## A computational survey of ionisation energy, minimum direct gap and electron affinity in films that contain aluminium

We report the ionisation energy, minimum direct gap and electron affinity of 13 films that contain aluminium, calculated at the HSE06 level with VASP. All structures had been optimised with PBE before the present calculations.

<table>
<tr><th>crystal</th><th>crystal structure</th><th>film</th><th>ionisation energy (eV)</th><th>minimum direct gap (eV)</th><th>electron affinity (eV)</th></tr>
<tr><td>ScAlN2(11-20)</td><td>R-3m</td><td>7.6 Å</td><td>4.35</td><td>1.61</td><td>2.735</td></tr>
<tr><td>AlGaPN(11-20)</td><td>P3m1</td><td>3.5 Å</td><td>6.17</td><td>3.37</td><td>2.860</td></tr>
<tr><td>AlIn4As5(010)</td><td>Cm</td><td>4.3 Å</td><td>5.62</td><td>2.32</td><td>3.315</td></tr>
<tr><td>Al2InAs2P(100)</td><td>Imm2</td><td>4.1 Å</td><td>6.01</td><td>2.73</td><td>3.401</td></tr>
<tr><td>AlGa2SbAs2(100)</td><td>I-4m2</td><td>8.4 Å</td><td>5.21</td><td>1.52</td><td>3.719</td></tr>
<tr><td>GaAlSb2(11-20)</td><td>R3m</td><td>8.8 Å</td><td>5.09</td><td>1.63</td><td>3.771</td></tr>
<tr><td>AlB2AsP2(11-20)</td><td>P3m1</td><td>3.5 Å</td><td>6.05</td><td>2.23</td><td>3.816</td></tr>
<tr><td>Al2Ga3P5(11-20)</td><td>R3m</td><td>7.8 Å</td><td>6.00</td><td>2.41</td><td>3.943</td></tr>
<tr><td>Al5B5Sb2As8(11-20)</td><td>–</td><td>9 Å, Sb at the surface</td><td>5.16</td><td>1.42</td><td>4.134</td></tr>
<tr><td>Al3GaAs3P(11-20)</td><td>R3m</td><td>10.0 Å</td><td>5.78</td><td>1.92</td><td>4.264</td></tr>
<tr><td>AlGaSbP(11-20)</td><td>P3m1</td><td>6.2 Å</td><td>5.48</td><td>1.49</td><td>4.357</td></tr>
<tr><td>AlIn2SbAs2(11-20)</td><td>P3m1</td><td>6.6 Å</td><td>5.41</td><td>1.13</td><td>4.368</td></tr>
<tr><td>Al5B5As8P2(11-20)</td><td>–</td><td>9 Å, P at the surface</td><td>5.40</td><td>1.53</td><td>4.373</td></tr>
</table>

A higher ionisation energy is, for the most part, accompanied by a larger minimum direct gap. AlIn2SbAs2(11-20) and ScAlN2(11-20) run counter to this tendency. The ionisation energy of AlIn2SbAs2(11-20) (5.41 eV) exceeds that of ScAlN2(11-20) (4.35 eV), whereas the minimum direct gap of AlIn2SbAs2(11-20) (1.13 eV) is smaller than that of ScAlN2(11-20) (1.61 eV). The minimum direct gap is largest for AlGaPN(11-20), at 3.37 eV, and smallest for AlIn2SbAs2(11-20), at 1.13 eV.